Calculated values of the minimum direct gap and lattice parameter a are reported for 8 crystals with the wurtzite structure. CP2K 2026.2 was used throughout, with revPBE+D3(BJ) as the method.

| crystal | minimum direct gap (eV) | a (Å) |
|---|---|---|
| BN | 8.36 | 2.532 |
| BP | 2.81 | 3.138 |
| BAs | 2.41 | 3.330 |
| GaN | 1.87 | 3.201 |
| ZnSe | 1.46 | 3.977 |
| ZnTe | 1.42 | 4.275 |
| CdS | 1.32 | 4.137 |
| AlSb | 1.14 | 4.302 |

A larger minimum direct gap is generally accompanied by a smaller lattice parameter a, although the trend is not strict. An exception is found for BAs and GaN. The minimum direct gap of BAs is larger (2.41 eV against 1.87 eV), yet its lattice parameter a is larger (3.330 Å against 3.201 Å). A steady increase of the lattice parameter a is observed down the group in the series BN 2.532 Å, BP 3.138 Å, BAs 3.330 Å.